# Crystals that contain silicon: mean nearest-neighbour distance and density

This entry collects the mean nearest-neighbour distance and density of 21 crystals that contain silicon. The values are results of SCAN calculations performed with VASP. The mean atomic mass given in the table is determined by the composition alone and does not derive from the calculations.

\begin{tabular}{lrrr}
\hline
crystal & mean atomic mass (u) & mean nearest-neighbour distance (Å) & density (g/cm³) \\
\hline
SiO2 (P6\_322) & 20.0 & 1.604 & 2.116 \\
ZrSiO4 (F-43m) & 30.6 & 1.672 & 2.187 \\
Si13Ge (R3) & 31.3 & 2.351 & 2.575 \\
Ca3SiO (Pm-3m) & 32.9 & 2.542 & 2.636 \\
Mg3SiO (Pm-3m) & 23.4 & 2.255 & 2.689 \\
BeSiN2 (I-42d) & 16.3 & 1.746 & 3.259 \\
Si3Sn (P-3m1) & 50.7 & 2.416 & 3.601 \\
SiGe (Cm) & 50.4 & 2.377 & 3.922 \\
SiGe (P-6m2) & 50.4 & 2.374 & 3.960 \\
Si3Ge2C3 (Cmm2) & 33.2 & 2.010 & 4.130 \\
BaNa2SiTe4 (I-42m) & 90.2 & 2.784 & 4.291 \\
Si3Ge2SnC2 (Pmm2) & 46.5 & 2.077 & 4.655 \\
Si2SnC3 (I-4m2) & 35.2 & 1.947 & 4.845 \\
SiGe7 (P-43m) & 67.1 & 2.430 & 4.951 \\
SiGe9 (Imm2) & 68.2 & 2.437 & 5.009 \\
NbNiSi4 (F222) & 44.0 & 2.572 & 5.390 \\
VCo2NiSi2 (P2\_1/m) & 47.3 & 2.279 & 7.044 \\
YRh2Si2 (I4/mmm) & 70.2 & 2.516 & 7.287 \\
Pd6Si2Ge (P-6) & 85.3 & 2.463 & 9.960 \\
WSi2 (P6\_222) & 80.0 & 2.555 & 10.073 \\
Pd2Pt2SiGe (Pmmm) & 117.3 & 2.452 & 12.505 \\
\hline
\end{tabular}

- As a rule, the mean atomic mass and the mean nearest-neighbour distance rise together in this table, although individual crystals may depart from this.
- The tendency does not hold for SiGe (Cm) and Ca3SiO. With a mean atomic mass of 50.4 u, SiGe (Cm) lies above Ca3SiO at 32.9 u, yet the mean nearest-neighbour distance of SiGe (Cm) is smaller, with 2.377 Å against 2.542 Å.
- The values of mean nearest-neighbour distance lie between 1.604 Å, found for SiO2, and 2.784 Å, found for BaNa2SiTe4.